We start from 7 crystals of space group Pn-3m. For each of them the table gives the density and lattice parameter a, calculated at the PET-OMAD-S+D3(BJ) level with UPET 0.3.1.

```json
[
  {"crystal": "Mg3P2", "density (g/cm³)": 2.179, "a (Å)": 5.902},
  {"crystal": "Cu2Se", "density (g/cm³)": 5.212, "a (Å)": 5.083},
  {"crystal": "Na2O", "density (g/cm³)": 1.708, "a (Å)": 4.940},
  {"crystal": "Cu2S", "density (g/cm³)": 4.720, "a (Å)": 4.820},
  {"crystal": "Ag2O", "density (g/cm³)": 7.597, "a (Å)": 4.662},
  {"crystal": "Au2O", "density (g/cm³)": 13.627, "a (Å)": 4.640},
  {"crystal": "Cu2O", "density (g/cm³)": 6.479, "a (Å)": 4.186}
]
```

Crystals with a higher density mostly have a smaller lattice parameter a, although this is a tendency rather than a strict rule. Mg3P2 and Na2O go against this. The density is higher for Mg3P2 (2.179 g/cm³) than for Na2O (1.708 g/cm³), whereas the lattice parameter a of Mg3P2, 5.902 Å, is larger than that of Na2O, 4.940 Å. Averaged over the 4 crystals that contain oxygen, the lattice parameter a is 4.607 Å. For the remaining crystals the average is 5.268 Å.